## Density of states near the Fermi level and Fermi velocity of crystals that contain nitrogen

With VASP 6.6.1, the density of states near the Fermi level and Fermi velocity were computed at the SCAN level for 9 crystals that contain nitrogen, which are collected in the following table. Prior to these calculations, all structures were relaxed with PBE.

| crystal | structure | DOS within 0.2 eV of the Fermi level (states/eV per atom) | mean Fermi velocity (×10⁵ m/s) |
|---|---|---|---|
| TaNbN2 | P3m1 | 0.2 | 3.33 |
| ZrAlN2 | P-3m1 | 0.2 | 7.07 |
| ZrWN2 | P-3m1 | 0.3 | 3.90 |
| TaWCN | P3m1 | 0.3 | 3.05 |
| TiVCN | R3m | 0.4 | 4.29 |
| WMoN2 | P-3m1 | 0.4 | 7.56 |
| MoN | NiAs type | 0.5 | 7.21 |
| ZrRuN2 | P-3m1 | 0.5 | 2.11 |
| Ti2PN | P4/mmm | 0.6 | 5.43 |

The highest Fermi velocity in the table is found for WMoN2 (7.56 ×10⁵ m/s), the lowest for ZrRuN2 (2.11 ×10⁵ m/s). Within this set of crystals, the Fermi velocity cannot be inferred from the density of states near the Fermi level, since no clear connection between the two is present.